### Boron-doped crystals, calculated distance to the site's neighbours and change in volume per atom

For 19 boron-doped crystals, the distance to the site's neighbours and change in volume per atom given below were calculated with PET-OMat-S, using UPET.

| crystal | crystal structure | defect | mean distance to neighbours (Å) | change in volume (%) |
|---|---|---|---|---|
| MoSiC2 | R3m | B-doped, cell of 28 atoms | 1.9809 | 1.4 |
| SiC | Cm | B-doped, cell of 30 atoms | 1.9174 | 0.9 |
| MoN | P6_3mc | B-doped, cell of 32 atoms | 2.1948 | 0.8 |
| C | diamond | B-doped, cell of 54 atoms | 1.5868 | 0.6 |
| Ta2NbC3 | I4/mmm | B-doped, cell of 30 atoms | 2.2554 | 0.5 |
| Al | P6_3/mmc | B-doped, cell of 36 atoms | 2.8848 | −0.1 |
| Si6Ge5C | Pmm2 | B-doped, cell of 24 atoms | 1.9772 | −1.3 |
| SiGe3 | P6_3mc | B-doped, −1.6% biaxial strain in the (0001) plane, cell of 32 atoms | 2.1295 | −1.4 |
| Si | diamond | B-doped, cell of 54 atoms | 2.1012 | −1.5 |
| Si15Ge | P3m1 | B-doped, cell of 48 atoms | 2.0859 | −1.7 |
| SiGe | Cm | B-doped, cell of 36 atoms | 2.1140 | −2.4 |
| Si8Ge3Sn | P3m1 | B-doped, cell of 36 atoms | 2.1083 | −2.6 |
| Si3Ge5 | R3m | B-doped, cell of 32 atoms | 2.1751 | −2.6 |
| Si5GeC4 | Cm | B-doped, cell of 30 atoms | 1.7368 | −2.7 |
| Si7Ge8Sn | Cm | B-doped, cell of 32 atoms | 2.1509 | −2.7 |
| Na2GeO3 | Cmc2_1 | B-doped, cell of 36 atoms | 1.5059 | −3.2 |
| SiGe5 | P3m1 | B-doped, cell of 24 atoms | 2.1790 | −3.6 |
| SiGe2 | Cmcm | B-doped, cell of 24 atoms | 2.1425 | −3.7 |
| Sn | diamond | B-doped, cell of 32 atoms | 2.3603 | −4.5 |

For these crystals, the distance to the site's neighbours and the change in volume per atom appear unrelated. The change in volume per atom is largest for B-doped MoSiC2, at 1.4 %, and smallest for B-doped Sn, at −4.5 %. Averaged over the 11 crystals that contain germanium, the change in volume per atom is −2.5 %. Over the other crystals it is −0.2 %.